Collected below are the maximum shift of a host atom, defect formation energy and maximum gap near the Fermi level of 14 point defects in crystals that contain sulfur, obtained from PBE+D3(BJ) calculations carried out with GPAW 26.7.0.

```
crystal    crystal structure                                                                                                 defect  max. shift of a host atom (Å)  defect formation energy (eV)  max. gap near the Fermi level (eV)
GaSBr                   Pmmn                                                                           Br vacancy, cell of 23 atoms                          0.268                          2.37                                1.25
WMoSe2S2                P3m1                                                             Se vacancy (next to 3 W), cell of 23 atoms                          0.078                          2.97                                0.39
SnS2               CdI2 type                           S-on-Sn antisite, −2.4% biaxial strain in the (0001) plane, cell of 27 atoms                          0.117                          3.37                                1.35
Ga4Se3S                 P3m1                                                                            S vacancy, cell of 31 atoms                          0.150                          3.35                                0.39
Al4Se3S                 P3m1                                                             Se vacancy (site 3 of 3), cell of 31 atoms                          0.263                          3.24                                0.72
WS2                 P6_3/mmc                                                                      Li interstitial, cell of 25 atoms                          0.941                         -0.39                                0.82
Ga4SeS3                 P3m1                                                       Se-on-S antisite (site 1 of 3), cell of 32 atoms                          0.032                          0.35                                1.33
Hf2Se3S                P-3m1                                                                     Se-on-S antisite, cell of 36 atoms                          0.046                          0.55                                0.24
Ga4TeSe2S               P3m1                                                                       H interstitial, cell of 33 atoms                          0.392                          1.71                                0.23
ZrS2               CdI2 type                                  S vacancy, −4.5% biaxial strain in the (0001) plane, cell of 26 atoms                          0.261                          3.19                                0.61
GaInS2                P6_3mc                          Ga-on-In antisite, +1.5% biaxial strain in the (0001) plane, cell of 32 atoms                          0.148                         -0.27                                0.74
Ga2SeS                P6_3mc  Se-on-Ga antisite (next to 1 Ga and 3 Se), −1.5% biaxial strain in the (0001) plane, cell of 32 atoms                          1.178                          2.37                                0.66
ZrSnSeS3                P3m1                                                                       S interstitial, cell of 25 atoms                          1.050                          0.90                                0.50
W2Mo2SeS7                 Cm                                                              S vacancy (site 1 of 7), cell of 23 atoms                          0.069                          3.43                                0.48
```

The maximum gap near the Fermi level gives little indication of the defect formation energy here. Within this set, the S-on-Sn antisite in SnS2 shows the largest maximum gap near the Fermi level and the H interstitial in Ga4TeSe2S the smallest. Of the crystals listed, 9 contain selenium. Their mean maximum gap near the Fermi level is 0.55 eV, against 0.95 eV for the remainder.

Here the defects carry no charge, and the energies assume that atoms are exchanged with the pure elements.